# Computed band gap and density for crystals of space group R-3c

I computed the band gap and density for 13 crystals of space group R-3c with LDA, using SIESTA, and collect the results in the following table.

| crystal | band gap (eV) | density (g/cm³) |
|---|---|---|
| Al5Co | 0.00 | 3.880 |
| TaAl5 | 0.00 | 5.614 |
| InFeO3 | 0.00 | 7.373 |
| AlInSe3 | 0.00 | 5.630 |
| GaBr3 | 0.57 | 5.270 |
| IrTe6Cl3 | 0.77 | 6.413 |
| In2O3 | 1.09 | 7.321 |
| AlInS3 | 1.17 | 4.197 |
| Bi2O3 | 1.79 | 9.831 |
| AlH3 | 2.13 | 1.595 |
| LiTaO3 | 3.24 | 7.613 |
| Y2O3 | 4.38 | 5.369 |
| Al2O3 | 6.39 | 4.058 |

The density and the band gap do not appear to be related in any clear way here. Although GaBr3 and Y2O3 have nearly equal densities, 5.270 g/cm³ and 5.369 g/cm³, their band gaps of 0.57 eV and 4.38 eV are clearly different.

In this table Bi2O3 has the highest density, 9.831 g/cm³, and AlH3 the lowest, 1.595 g/cm³. The mean density is 4.162 g/cm³ among the 6 crystals that contain aluminium and 7.027 g/cm³ among the others.

The band gaps here come from LDA, which usually gives smaller values than measurement.